# Density, density of states near the Fermi level and mean nearest-neighbour distance across a set of crystals with the cubic perovskite structure

Calculated values of density, density of states near the Fermi level and mean nearest-neighbour distance for 7 crystals with the cubic perovskite structure are collected in the table. The calculations used r2SCAN in VASP.

```
crystal,density (g/cm³),DOS within 0.2 eV of the Fermi level (states/eV per atom),mean nearest-neighbour distance (Å)
RbHgH3,6.67,0.1,2.25
BaSnN3,6.40,1.1,2.31
AgWO3,9.51,0.2,2.11
SrGeS3,3.89,0.5,2.59
SrSnS3,4.01,0.4,2.71
KNbS3,3.31,0.4,2.63
MgNbO3,4.27,0.3,2.17
```

SrSnS3 shows the largest mean nearest-neighbour distance here (2.71 Å), AgWO3 the smallest (2.11 Å). As a rule, a higher density goes with a smaller mean nearest-neighbour distance in this table. RbHgH3 runs against this: its density is higher than that of MgNbO3 (6.67 g/cm³ against 4.27 g/cm³), yet its mean nearest-neighbour distance, 2.25 Å, is larger than the 2.17 Å of MgNbO3.